## Table of lattice parameter a and density for crystals with the rock-salt structure

We calculate the lattice parameter a and density of 11 crystals with the rock-salt structure. We use PBE and run the calculations in VASP. The table below shows the results. The formula fixes the mean atomic mass. The calculations do not produce it.

```json
[
  {"crystal": "CeC", "a (Å)": 5.202, "density (g/cm³)": 7.2, "mean atomic mass (u)": 76},
  {"crystal": "IrP", "a (Å)": 4.933, "density (g/cm³)": 12.4, "mean atomic mass (u)": 112},
  {"crystal": "SnS", "a (Å)": 5.843, "density (g/cm³)": 5.0, "mean atomic mass (u)": 75},
  {"crystal": "HfF", "a (Å)": 4.897, "density (g/cm³)": 11.2, "mean atomic mass (u)": 99},
  {"crystal": "YbAs", "a (Å)": 5.806, "density (g/cm³)": 8.4, "mean atomic mass (u)": 124},
  {"crystal": "ZrCu", "a (Å)": 5.374, "density (g/cm³)": 6.6, "mean atomic mass (u)": 77},
  {"crystal": "SmF", "a (Å)": 5.224, "density (g/cm³)": 7.9, "mean atomic mass (u)": 85},
  {"crystal": "GaSb", "a (Å)": 5.798, "density (g/cm³)": 6.5, "mean atomic mass (u)": 96},
  {"crystal": "NbN", "a (Å)": 4.419, "density (g/cm³)": 8.2, "mean atomic mass (u)": 53},
  {"crystal": "HfC", "a (Å)": 4.647, "density (g/cm³)": 12.6, "mean atomic mass (u)": 95},
  {"crystal": "CaS", "a (Å)": 5.718, "density (g/cm³)": 2.6, "mean atomic mass (u)": 36}
]
```

As a rule, a larger lattice parameter a comes with a lower density. The rule is a tendency, not a law. NbN has a lattice parameter a of 4.419 Å and a density of 8.2 g/cm³. IrP has a larger lattice parameter a, 4.933 Å. Its density, 12.4 g/cm³, is nonetheless higher. This pair goes against the trend. With PBE, we usually get slightly larger volumes than measured. That makes the densities slightly too low.